Calculations were carried out with VASP at the r2SCAN level for 8 crystals that contain aluminium. The densities of states near the Fermi level obtained are listed below. The geometries used were obtained from a preceding relaxation with PBEsol. Unlike the other quantities, the mean atomic mass follows from the composition alone and was not obtained from the calculations.

| crystal | mean atomic mass (u) | DOS within 0.2 eV of the Fermi level (states/eV per atom) |
|---|---|---|
| Al4Ni3 (Cm) | 41 | 0.30 |
| NdAl2Ni (Cmcm) | 64 | 0.60 |
| Al2Ni2Cu (I4/mmm) | 47 | 0.40 |
| Al4Cu (Immm) | 34 | 0.38 |
| NaScAl4 (Pm) | 29 | 0.45 |
| LaAl3Cu (I4mm) | 57 | 0.26 |
| Li4AlAgAu2 (R-3m) | 70 | 0.30 |
| AlGaAsN (Pmm2) | 46 | 0.12 |

The mean atomic mass and the density of states near the Fermi level appear to be unrelated within this set. Among the crystals listed, the density of states near the Fermi level is highest for NdAl2Ni, at 0.60 states/eV per atom, and lowest for AlGaAsN, at 0.12 states/eV per atom.